**Density of states near the Fermi level and work function of films with (110) faces**

Ran 9 films with (110) faces in GPAW with PW91. The table lists the resulting density of states near the Fermi level and work function. Geometry came from an earlier relaxation with PBEsol, not with the method used here.

```
crystal        crystal structure                     film  DOS within 0.2 eV of the Fermi level (states/eV per atom)  work function (eV)
ZrC(110)               rock salt                    6.6 Å                                                      0.232                3.03
Li2MgTl(110)             Heusler                    4.7 Å                                                      0.470                3.28
Ti(110)                      fcc                    7.2 Å                                                      1.627                3.35
LiAg(110)                      –  11 Å, Li at the surface                                                      0.306                3.51
In(110)                        –  13 Å, In at the surface                                                      0.564                3.82
TiFeSb(110)                    –   8 Å, Ti at the surface                                                      0.785                4.07
ZnCu2Hg(110)                Pmmm                    6.4 Å                                                      0.261                4.64
Al2RhRu(110)              P4/mmm                   10.5 Å                                                      0.581                4.76
NiPtSiGe(110)             Pmc2_1                    9.1 Å                                                      0.371                4.79
```

Work function runs from 3.03 eV for ZrC(110) up to 4.79 eV for NiPtSiGe(110). Density of states near the Fermi level and work function do not follow each other here in any clear way.